Calculated densities of states near the Fermi level of crystals of space group Pmm2

For 12 crystals of space group Pmm2, the table gives the densities of states near the Fermi level as calculated with LDA in GPAW. We relax the crystal structures with PBE before these calculations. The formula gives the mean atomic mass, so no calculation enters it.

```json
[
  {"crystal": "Si2GeC", "DOS within 0.2 eV of the Fermi level (states/eV per atom)": 0.12, "mean atomic mass (u)": 35.20},
  {"crystal": "Ga4AsN3", "DOS within 0.2 eV of the Fermi level (states/eV per atom)": 0.09, "mean atomic mass (u)": 49.48},
  {"crystal": "VMo3P4", "DOS within 0.2 eV of the Fermi level (states/eV per atom)": 0.56, "mean atomic mass (u)": 57.84},
  {"crystal": "FeCo7", "DOS within 0.2 eV of the Fermi level (states/eV per atom)": 1.04, "mean atomic mass (u)": 58.55},
  {"crystal": "Al3Cu3WMo", "DOS within 0.2 eV of the Fermi level (states/eV per atom)": 0.52, "mean atomic mass (u)": 68.92},
  {"crystal": "InBSbP", "DOS within 0.2 eV of the Fermi level (states/eV per atom)": 0.47, "mean atomic mass (u)": 69.59},
  {"crystal": "Cu6SnSb", "DOS within 0.2 eV of the Fermi level (states/eV per atom)": 0.22, "mean atomic mass (u)": 77.72},
  {"crystal": "Ni3Cu2AgSn2", "DOS within 0.2 eV of the Fermi level (states/eV per atom)": 0.58, "mean atomic mass (u)": 81.06},
  {"crystal": "HfTa3Si4", "DOS within 0.2 eV of the Fermi level (states/eV per atom)": 0.47, "mean atomic mass (u)": 104.21},
  {"crystal": "Ag6SnSb", "DOS within 0.2 eV of the Fermi level (states/eV per atom)": 0.26, "mean atomic mass (u)": 110.96},
  {"crystal": "ZrTa3Ge4", "DOS within 0.2 eV of the Fermi level (states/eV per atom)": 0.46, "mean atomic mass (u)": 115.57},
  {"crystal": "Au6SnSb", "DOS within 0.2 eV of the Fermi level (states/eV per atom)": 0.32, "mean atomic mass (u)": 177.79}
]
```

FeCo7 shows the highest density of states near the Fermi level in the table, at 1.04 states/eV per atom, while Ga4AsN3 has the lowest, at 0.09 states/eV per atom. In this table, mean atomic mass and density of states near the Fermi level show no clear relation. Going down a group in the series Cu6SnSb 0.22 states/eV per atom, Ag6SnSb 0.26 states/eV per atom, Au6SnSb 0.32 states/eV per atom, the density of states near the Fermi level increases at every step. A nearly equal mean atomic mass (57.84 u for VMo3P4, 58.55 u for FeCo7) does not bring a similar density of states near the Fermi level here, since the values are 0.56 states/eV per atom and 1.04 states/eV per atom. These results say nothing about whether every crystal here can actually be made. Some exist only on paper.